Calculations with PET-OMat-S in UPET supplied the density and mean nearest-neighbour distance for the 12 crystals of space group Imm2 that contain phosphorus listed here. No calculation was needed for the mean atomic mass, which is fixed by the composition of each crystal.

```
crystal,density (g/cm³),mean nearest-neighbour distance (Å),mean atomic mass (u)
P3N5,3.5,1.6754,20.4
NiSi2P3,3.3,2.2192,34.6
Ga3PN2,5.2,2.0415,44.7
Al2Ga2InP5,3.5,2.4057,46.3
Al3Ga2As3P2,3.7,2.4193,50.7
Ga2SbP3,4.3,2.4431,59.0
AlIn4AsP4,4.4,2.5378,68.5
Ga3In2As3P2,4.9,2.4873,72.6
GaIn4As2P3,4.8,2.5626,77.2
GaIn4Sb2P3,5.0,2.6300,86.5
GaIn4Bi2P3,5.7,2.6593,104.0
Sr4Au4Bi2AsP,8.3,2.9095,138.5
```

The spread in density is bounded by NiSi2P3, at 3.3 g/cm³, and Sr4Au4Bi2AsP, at 8.3 g/cm³. There is a general tendency for the mean atomic mass to be higher where the density is higher.

The trend fails for Ga3PN2 against AlIn4AsP4: Ga3PN2 leads in density (5.2 g/cm³ against 4.4 g/cm³), but its mean atomic mass is lower (44.7 u against 68.5 u). Density is the mean atomic mass divided by the volume per atom. For AlIn4AsP4 the volume per atom is 25.76 Å³, while for Ga3PN2 it is 14.36 Å³, and this difference more than offsets the heavier atoms of AlIn4AsP4, making it the less dense crystal. Replacing one element by its heavier neighbours in the same group raises the density each time: GaIn4As2P3 4.8 g/cm³, GaIn4Sb2P3 5.0 g/cm³, GaIn4Bi2P3 5.7 g/cm³.